Listed below are 18 crystals of three elements together with their volume per atom, formation energy and density. The values come from rVV10 calculations performed in VASP 6.6.1.

\begin{tabular}{lrrrr}
\hline
crystal & structure & volume per atom (Å³) & formation energy (eV/atom) & density (g/cm³) \\
\hline
AlB2N3 & P-6m2 & 10.853 & -0.5951 & 2.3 \\
Al4Ni3Pt & P4/mmm & 12.939 & -0.7062 & 7.7 \\
Si4GeC3 & P3m1 & 13.745 & 0.0607 & 3.3 \\
GePbC2 & P-6m2 & 19.000 & 1.6003 & 6.6 \\
Pt2TeS3 & P-3m1 & 21.620 & -0.4148 & 7.9 \\
TiGaCl6 & R3 & 23.695 & -1.5104 & 2.9 \\
GaBAs2 & P-6m2 & 23.803 & 0.6522 & 4.0 \\
ZnGeSe3 & R-3 & 23.820 & -0.2320 & 5.2 \\
CdCoSe2 & P-4m2 & 24.429 & -0.0090 & 5.6 \\
CdNiSb3 & I4mm & 25.556 & 0.2321 & 7.0 \\
SiGe2Sn & P-4m2 & 26.166 & 0.0784 & 4.6 \\
ReMoTe4 & Pm & 26.870 & -0.0256 & 8.2 \\
WMoTe4 & Pm & 27.087 & -0.0816 & 8.1 \\
Ga4TeSe3 & P3m1 & 27.323 & -0.4739 & 4.9 \\
VMoBr6 & P-31m & 28.125 & -0.9889 & 4.6 \\
MoSnTe4 & P3m1 & 30.079 & 0.0570 & 6.7 \\
Sn2TeSe & Pmc2\_1 & 31.803 & -0.3583 & 5.8 \\
SiPbBi2 & R3m & 35.081 & 0.3445 & 7.7 \\
\hline
\end{tabular}

In this set of crystals, the density shows no clear dependence on the formation energy. Averaged over the 4 crystals that contain germanium, the formation energy is 0.3769 eV/atom. The remaining crystals average -0.2770 eV/atom. Among the crystals listed, GePbC2 has the highest formation energy, at 1.6003 eV/atom, while TiGaCl6 has the lowest, at -1.5104 eV/atom.